**Computed Debye temperature and mean nearest-neighbour distance of selected crystals of the Cu3Au type**

The table below lists the Debye temperature and mean nearest-neighbour distance of 10 crystals of the Cu3Au type, calculated with optB88-vdW in VASP 6.6.1. The mean atomic mass follows from the formula, so it is not a calculated result.

| crystal | elastic Debye temperature (K) | mean nearest-neighbour distance (Å) | mean atomic mass (u) |
|---|---|---|---|
| YIn3 | 208.0 | 3.28 | 108.34 |
| TaIr3 | 417.9 | 2.78 | 189.40 |
| YGa3 | 290.6 | 3.02 | 74.52 |
| Co3W | 499.7 | 2.54 | 90.16 |
| AgAu3 | 151.8 | 2.93 | 174.69 |
| FeIr3 | 394.8 | 2.71 | 158.13 |
| TiNi3 | 491.8 | 2.55 | 55.99 |
| YAl3 | 477.0 | 3.02 | 42.46 |
| Al3Co | 518.3 | 2.68 | 34.97 |
| YSn3 | 170.0 | 3.34 | 111.26 |

As a rule, though with some exceptions, the crystals with the higher Debye temperatures have the smaller mean nearest-neighbour distances. For YIn3 (Debye temperature 208.0 K, mean nearest-neighbour distance 3.28 Å) and AgAu3 (Debye temperature 151.8 K, mean nearest-neighbour distance 2.93 Å), the tendency fails: the higher Debye temperature belongs to YIn3, yet its mean nearest-neighbour distance is larger.

YAl3 and FeIr3 form a further exception. The Debye temperature of YAl3 is higher (477.0 K versus 394.8 K), while its mean nearest-neighbour distance (3.02 Å) is larger than that of FeIr3 (2.71 Å). At 518.3 K, the Debye temperature of Al3Co is the highest listed here. The lowest value, 151.8 K, is that of AgAu3. For YAl3 477.0 K, YGa3 290.6 K, YIn3 208.0 K, where a single element moves down its group, the Debye temperature falls from each crystal to the next.